# Calculated net spin moment per atom, density of states near the Fermi level and degree of spin polarisation near the Fermi level of crystals of four elements

We calculated the net spin moment per atom, density of states near the Fermi level and degree of spin polarisation near the Fermi level of 7 crystals of four elements with revPBE in VASP. The table collects the results. All crystal structures were relaxed beforehand with PBEsol. The mean atomic mass follows from the formula and is not a calculated result.

| crystal | net moment per atom (μB) | mean atomic mass (u) | DOS within 0.2 eV of the Fermi level (states/eV per atom) | degree of spin polarisation (%) |
|---|---|---|---|---|
| Li2FeCoO4 (P2/m) | 0.601 | 24 | 0.26 | 1 |
| SrCoCO2 (P4/mmm) | 0.127 | 38 | 0.65 | 43 |
| SrCoNO2 (P4/mmm) | 0.070 | 39 | 0.72 | 35 |
| SrCoPO2 (P4/mmm) | 0.218 | 42 | 0.78 | 37 |
| SrCoAsO2 (P4/mmm) | 0.366 | 51 | 1.01 | 47 |
| VGaGeC (P3m1) | 0.226 | 51 | 0.62 | 10 |
| MnInNiIr (F-43m) | 1.125 | 105 | 0.60 | 25 |

In the table, the highest density of states near the Fermi level belongs to SrCoAsO2 (1.01 states/eV per atom) and the lowest density of states near the Fermi level to Li2FeCoO4 (0.26 states/eV per atom). Crystals with a higher density of states near the Fermi level tend to have a higher degree of spin polarisation near the Fermi level. Compared with SrCoCO2, SrCoNO2 has the higher density of states near the Fermi level (0.72 states/eV per atom against 0.65 states/eV per atom), yet its degree of spin polarisation near the Fermi level is lower, at 35 % against 43 %.